The following table gives Poisson's ratio, elastic constant C11, shear modulus and density for 8 crystals that contain carbon. The values were obtained with PBEsol, as implemented in the unnamed code.

| crystal | structure | Poisson's ratio | C11 (GPa) | shear modulus (GPa) | density (g/cm³) |
|---|---|---|---|---|---|
| HfTa3C4 | P4/mmm | 0.221 | 594.6 | 219.6 | 14.2 |
| ZrTaC2 | P-3m1 | 0.210 | 548.1 | 206.5 | 10.4 |
| ThGa2C | R-3m | 0.323 | 236.2 | 39.3 | 8.6 |
| Ta2Nb2CN | P3m1 | 0.291 | 458.4 | 126.8 | 11.7 |
| HfTiC | R3m | 0.259 | 312.8 | 82.0 | 9.2 |
| Mg3ZnC4N8 | R-3m | 0.382 | 148.2 | 27.4 | 2.9 |
| Nb2C | CdI2 type | 0.387 | 427.9 | 57.1 | 7.9 |
| TaNbSi2C4 | P3m1 | 0.329 | 365.4 | 81.2 | 6.5 |

- Of the crystals listed, HfTa3C4 has the highest density (14.2 g/cm³) and Mg3ZnC4N8 the lowest (2.9 g/cm³).
- Crystals with a higher shear modulus mostly have a higher density as well.
- The tendency fails for TaNbSi2C4 and ThGa2C. Although TaNbSi2C4 has the higher shear modulus, 81.2 GPa against 39.3 GPa, its density of 6.5 g/cm³ is lower than the 8.6 g/cm³ of ThGa2C.

Whether every crystal listed here can be synthesized is not established by these calculations. Some are known only as hypothetical structures.